The data cover 18 films with (110) faces. For each one the table gives the surface energy and mean nearest-neighbour distance. We calculated them with SevenNet-0, using SevenNet 0.13.0.

| crystal | crystal structure | film | surface energy (J/m²) | mean nearest-neighbour distance (Å) |
|---|---|---|---|---|
| ZrHfCN(110) | P4/mmm | 6.9 Å | 1.46 | 2.255 |
| FeCo4(110) | I4/mmm | 7.1 Å | 2.28 | 2.421 |
| Ni4W(110) | I4/m | 4.0 Å | 2.35 | 2.400 |
| NiW(110) | P4/mmm | 11.2 Å | 2.87 | 2.565 |
| TiCrN2(110) | P4/mmm | 6.2 Å | 0.91 | 2.000 |
| Al2NiCu2Ag(110) | P4mm | 4.3 Å | 1.14 | 2.498 |
| Al2CoPt(110) | P4/mmm | 8.5 Å | 1.39 | 2.486 |
| LiCl(110) | rock salt | 10.7 Å | 0.31 | 2.433 |
| SrF2(110) | fluorite | 6.1 Å | 0.64 | 2.468 |
| BiVO4(110) | I4_1/amd | 10.5 Å | 0.46 | 1.834 |
| HfN(110) | rock salt | 6.4 Å | 2.04 | 2.131 |
| AlNiAg(110) | I4mm | 4.2 Å | 1.42 | 2.467 |
| Ba2YNbO6(110) | Fm-3m | 6.0 Å | 1.07 | 2.139 |
| PaYO4(110) | I4_1/amd | 3.8 Å | 0.91 | 2.155 |
| Y2Si2O7(110) | C2/m | 10.8 Å | 0.98 | 1.750 |
| YVRu2(110) | P4/mmm | 6.5 Å | 1.29 | 2.551 |
| NiIrSi2(110) | Pmm2 | 8.9 Å | 0.82 | 2.371 |
| HgTe(110) | zinc blende | 4.7 Å | 0.04 | 2.774 |

In this table, the mean nearest-neighbour distance says little about the surface energy. The mean nearest-neighbour distance is almost equal for FeCo4(110) and LiCl(110), at 2.421 Å and 2.433 Å. The surface energy is not: 2.28 J/m² for FeCo4(110), 0.31 J/m² for LiCl(110).